### Selected films that contain selenium: calculated mean nearest-neighbour distance, ionisation energy and minimum direct gap

Listed below are 10 films that contain selenium with their mean nearest-neighbour distance, ionisation energy and minimum direct gap. All values were computed with r2SCAN using VASP.

```
crystal	crystal structure	film	mean nearest-neighbour distance (Å)	ionisation energy (eV)	minimum direct gap (eV)
BaSe(001)	rock salt	16.7 Å	3.2781	4.45	2.32
SnPbTeSe(100)	P4/nmm	4.4 Å	2.8940	4.79	1.46
SnPb2Te2Se(100)	Imm2	4.4 Å	2.8833	4.54	1.14
CaSe(110)	rock salt	8.3 Å	2.8580	4.66	2.61
ZrSiSe(100)	P4/nmm	7.2 Å	2.6130	4.85	0.25
CdSe(11-20)	wurtzite	4.3 Å	2.5816	6.17	2.54
MgSe(110)	zinc blende	8.4 Å	2.5107	6.52	3.48
ZnCdTeSe(11-20)	R3m	6.5 Å	2.5086	5.68	1.95
Cd5Se2S3(100)	I-4m2	4.2 Å	2.5020	6.00	2.28
Zn3Se2S(100)	Cmc2_1	5.9 Å	2.3555	6.35	2.98
```

Extremes of mean nearest-neighbour distance: maximum 3.2781 Å (BaSe(001)), minimum 2.3555 Å (Zn3Se2S(100)). The table shows a broad inverse relation between mean nearest-neighbour distance and ionisation energy: a larger mean nearest-neighbour distance usually accompanies a lower ionisation energy. Counter to this, CdSe(11-20) combines a larger mean nearest-neighbour distance than ZnCdTeSe(11-20) (2.5816 Å against 2.5086 Å) with a higher ionisation energy (6.17 eV against 5.68 eV). Pair with matching mean nearest-neighbour distance but differing ionisation energy: ZrSiSe(100) (2.6130 Å, 4.85 eV) and CdSe(11-20) (2.5816 Å, 6.17 eV).